# Band gap, surface energy, electron affinity and ionisation energy for a set of films with (0001) faces that contain oxygen

Here we present band gap, surface energy, electron affinity and ionisation energy for 9 films with (0001) faces that contain oxygen, all calculated with PBEsol in Quantum ESPRESSO 7.5.

| crystal | crystal structure | film | band gap (eV) | surface energy (J/m²) | electron affinity (eV) | ionisation energy (eV) |
|---|---|---|---|---|---|---|
| Y2O3(0001) | R-3c | 12.5 Å | 2.298 | 1.5 | 1.1 | 3.445 |
| In2O3(0001) | P3_121 | 9.8 Å | 0.555 | 1.4 | 6.4 | 6.922 |
| GaInO3(0001) | R-3 | 9.4 Å | 1.908 | 1.2 | 4.5 | 6.419 |
| MgTiO3(0001) | R-3 | 9.2 Å | 3.659 | 1.1 | 2.3 | 5.985 |
| MgGeO3(0001) | R-3 | 4.6 Å | 3.344 | 1.0 | 1.7 | 5.054 |
| Ga2O3(0001) | R-3c | 6.7 Å | 3.137 | 1.0 | 4.1 | 7.192 |
| SnO2(0001) | P3_121 | 10.4 Å | 1.756 | 0.6 | 5.6 | 7.351 |
| Cu3AuO2(0001) | R-3m | 8.7 Å | 0.296 | 0.5 | 5.1 | 5.349 |
| LiNbO3(0001) | R-3 | 18.9 Å | 3.984 | 0.3 | 2.8 | 6.749 |

As a general tendency, the electron affinity is smaller in crystals whose band gap is larger. Compare LiNbO3(0001) and Y2O3(0001): the band gap is larger for LiNbO3(0001) (3.984 eV against 2.298 eV), while the electron affinity of LiNbO3(0001) is larger (2.8 eV against 1.1 eV). The band gap is largest for LiNbO3(0001) (3.984 eV) and smallest for Cu3AuO2(0001) (0.296 eV).